## Calculated density of states near the Fermi level and maximum atomic spin moment of films with (110) faces

Using PBE in FLEUR MaX-R8.1, we obtained the density of states near the Fermi level and maximum atomic spin moment of 9 films with (110) faces. The table shows them. Structural relaxation was done separately, with PBEsol.

```
crystal         crystal structure                     film  DOS within 0.2 eV of the Fermi level (states/eV per atom)  max. spin moment of an atom (μB)
MnNi2Sb(110)              Heusler                    6.3 Å                                                        0.7                               3.7
MnZn(110)               CsCl type                   10.4 Å                                                        0.8                               3.3
Al2Fe3Rh5(110)                  –  10 Å, Al at the surface                                                        0.8                               3.2
FeRh(110)                       –  10 Å, Fe at the surface                                                        0.9                               3.2
Mn2Fe3Ni5(110)                  –   9 Å, Mn at the surface                                                        0.9                               3.7
FeNi(110)                  P4/mmm                    3.5 Å                                                        1.0                               2.9
Fe2Ni3Ru(110)              P4/mmm                    7.1 Å                                                        1.1                               2.9
Co(110)                       fcc                   11.0 Å                                                        1.2                               1.9
AlFe(110)               CsCl type                    6.0 Å                                                        1.2                               1.8
```

Crystals with a higher density of states near the Fermi level tend to have a smaller maximum atomic spin moment. Mn2Fe3Ni5(110) and Al2Fe3Rh5(110) go against this trend. The density of states near the Fermi level of Mn2Fe3Ni5(110) is higher (0.9 states/eV per atom against 0.8 states/eV per atom). Yet its maximum atomic spin moment is larger: 3.7 μB against 3.2 μB. The mean density of states near the Fermi level is 0.8 states/eV per atom among the 3 crystals that contain manganese and 1.0 states/eV per atom among the remaining ones.